**Crystals of two elements: minimum direct gap and formation energy**

For 8 crystals of two elements, the table reports the minimum direct gap and formation energy, computed at the r2SCAN level in GPAW.

```
crystal               minimum direct gap (eV)  formation energy (eV/atom)
In3Fe (P4_2/mnm)                         0.59                       0.126
WSe3 (P4/ncc)                            0.70                      −0.174
Ca2Si (antifluorite)                     0.80                      −0.542
CsSb (P2_12_12_1)                        0.80                      −0.617
Al2Ru (Fddd)                             1.31                      −0.768
PbSe (P6_3/mmc)                          1.43                      −0.555
RbO (P6_3/mmc)                           2.85                      −1.060
Na2S (antifluorite)                      3.06                      −1.284
```

Within the table, the formation energy is highest for In3Fe, at 0.126 eV/atom, and lowest for Na2S, at −1.284 eV/atom. Across the table, the minimum direct gap mostly falls as the formation energy rises, though not in every case. One case that departs from this is PbSe, whose formation energy of −0.555 eV/atom exceeds the −0.617 eV/atom of CsSb, while its minimum direct gap of 1.43 eV is larger than the 0.80 eV of CsSb.